The 9 crystals of space group Cmm2 that contain selenium considered here were each calculated with r2SCAN, using VASP, and their effective hole mass and lattice parameter b are collected in the table.

```
crystal        hole mass (mₑ)  b (Å)
VCu3Se2S2               0.632  7.889
NbCu3Se2S2              0.682  8.009
TaCu3Se2S2              0.696  8.024
Mg3Zn3Cd2Se8            0.401  8.307
Zn2BeCdTe2Se2           0.306  8.390
Zn3CdTe2Se2             0.250  8.539
MgZn2CdTe2Se2           0.305  8.628
Zn2CdHgTe2Se2           0.148  8.689
Zn2CdSnTe2Se2           0.623  9.720
```

In the majority of cases, the crystals of larger lattice parameter b are those of smaller effective hole mass. One departure from the trend concerns Zn2CdSnTe2Se2 and Zn3CdTe2Se2. With 9.720 Å against 8.539 Å, Zn2CdSnTe2Se2 has the larger lattice parameter b, but its effective hole mass (0.623 mₑ) is larger than that of Zn3CdTe2Se2 (0.250 mₑ). Among the crystals in the table, Zn2CdSnTe2Se2 has the largest lattice parameter b, at 9.720 Å, and VCu3Se2S2 has the smallest lattice parameter b, at 7.889 Å. A steady rise in lattice parameter b is seen when one element is exchanged for the one below it in its group: VCu3Se2S2 7.889 Å, NbCu3Se2S2 8.009 Å, TaCu3Se2S2 8.024 Å. Taking separately the 3 crystals that contain sulfur, one finds a mean lattice parameter b of 7.974 Å for them and of 8.712 Å for the rest.